Band gap, lattice parameter a and effective hole mass of crystals of space group Imm2 that contain selenium

The table below lists the band gap, lattice parameter a and effective hole mass of 7 crystals of space group Imm2 that contain selenium, all calculated with PBE+D3(BJ) in VASP.

| crystal | band gap (eV) | a (Å) | hole mass (mₑ) |
|---|---|---|---|
| MoSeS | 0.722 | 3.21 | 0.824 |
| Mo2TeSe3 | 0.701 | 3.33 | 1.141 |
| WMo3Se8 | 0.762 | 3.28 | 0.927 |
| W3MoSe8 | 0.824 | 3.28 | 0.862 |
| WMoTe2Se2 | 0.665 | 3.39 | 1.283 |
| WSeS | 0.860 | 3.22 | 0.746 |
| W3MoSe2S6 | 0.812 | 3.18 | 0.724 |

Of the crystals listed, WSeS has the largest band gap, 0.860 eV, and WMoTe2Se2 the smallest, 0.665 eV. On the whole, the band gap is smaller where the effective hole mass is larger. An exception is found in WMo3Se8 and MoSeS, where the crystal with the larger effective hole mass, WMo3Se8 (0.927 mₑ against 0.824 mₑ), has the larger band gap, 0.762 eV against 0.722 eV. Taking the 3 crystals that contain sulfur as one group and the rest as another, the mean band gap comes to 0.798 eV and 0.738 eV.